## Table of density of states near the Fermi level, formation energy and density for crystals that contain thorium

For 9 crystals that contain thorium, the density of states near the Fermi level, formation energy and density given here were calculated with AM05, using VASP.

```
crystal              DOS within 0.2 eV of the Fermi level (states/eV per atom)  formation energy (eV/atom)  density (g/cm³)
ThIr2 (cubic Laves)                                                       0.95                       −0.80            18.62
ThSbSe (P4/nmm)                                                           0.42                       −1.29             9.29
ThAu (Cmcm)                                                               1.03                       −0.61            14.23
ThNi2 (cubic Laves)                                                       0.97                       −0.37            12.40
ThNi2Ge2 (I4/mmm)                                                         0.55                       −0.77            10.01
ThBiTe (P4/nmm)                                                           0.47                       −0.92            10.44
ThPt (Cmcm)                                                               0.69                       −1.14            14.89
ThSbTe (P4/nmm)                                                           0.49                       −1.06             9.23
ThRu2Pb2 (I4/mmm)                                                         0.53                        0.18            12.74
```

ThAu shows the highest density of states near the Fermi level in the table (1.03 states/eV per atom), while the lowest belongs to ThSbSe (0.42 states/eV per atom). Taken as a whole, the table shows a tendency for the density of states near the Fermi level to be higher in crystals whose density is higher. ThIr2 goes against this trend. Its density is higher than that of ThAu, 18.62 g/cm³ against 14.23 g/cm³. Yet its density of states near the Fermi level is lower, 0.95 states/eV per atom against 1.03 states/eV per atom. ThPt and ThNi2 form a further exception. The density of ThPt is higher (14.89 g/cm³ versus 12.40 g/cm³), while its density of states near the Fermi level (0.69 states/eV per atom) is lower than that of ThNi2 (0.97 states/eV per atom).